## Results for crystals of space group I4/mmm that contain oxygen: density, maximum zone-centre phonon frequency without LO shift and mean nearest-neighbour distance

Here are the density, maximum zone-centre phonon frequency without LO shift and mean nearest-neighbour distance of 6 crystals of space group I4/mmm that contain oxygen. None of these values is taken from experiment: each comes from my own SevenNet-l3i5+D3(BJ) calculation in SevenNet 0.13.0.

| crystal | density (g/cm³) | max. phonon at Γ, no LO shift (cm⁻¹) | mean nearest-neighbour distance (Å) |
|---|---|---|---|
| La2TeO2 | 6.681 | 412.00 | 2.61 |
| Gd2TeO2 | 8.141 | 485.73 | 2.50 |
| Y2TeO2 | 5.921 | 492.81 | 2.48 |
| Na2La2Sn3O10 | 5.774 | 766.02 | 2.10 |
| Li2MgTa2O7 | 6.121 | 815.02 | 2.02 |
| Na2La2Si3O10 | 5.211 | 1068.59 | 1.89 |

The maximum zone-centre phonon frequency without LO shift is highest for Na2La2Si3O10, with 1068.59 cm⁻¹, and lowest for La2TeO2, with 412.00 cm⁻¹. Sorting the crystals by mean nearest-neighbour distance gives exactly the reverse of their order by maximum zone-centre phonon frequency without LO shift, without exception. Split into two groups, the table gives a mean maximum zone-centre phonon frequency without LO shift of 463.51 cm⁻¹ for the 3 crystals that contain tellurium and 883.21 cm⁻¹ for all others.